The following 6 point defects in crystals that contain nitrogen were calculated with LDA in CP2K 2026.2, and the table reports their maximum atomic spin moment and maximum gap near the Fermi level. The crystal structures used here had previously been relaxed with r2SCAN.

| crystal | crystal structure | defect | max. spin moment of an atom (μB) | max. gap near the Fermi level (eV) |
|---|---|---|---|---|
| MgSiN2 | Pna2_1 | Mn-doped, cell of 32 atoms | 4.615 | 2.123 |
| GaN | wurtzite | V-doped, cell of 48 atoms | 1.938 | 2.031 |
| Ge2SiN4 | Cc | Si vacancy, cell of 27 atoms | 0.760 | 1.849 |
| Al3InN4 | Pm | 6.25% C | 0.518 | 1.421 |
| NaNO2 | Imm2 | P-doped, cell of 32 atoms | 0.395 | 1.233 |
| ZnSiN2 | Pna2_1 | In-doped, cell of 32 atoms | 0.157 | 2.879 |

In this set of crystals, the maximum gap near the Fermi level shows no clear dependence on the maximum atomic spin moment. The maximum gap near the Fermi level is largest for In-doped ZnSiN2 and smallest for P-doped NaNO2, with values of 2.879 eV and 1.233 eV respectively.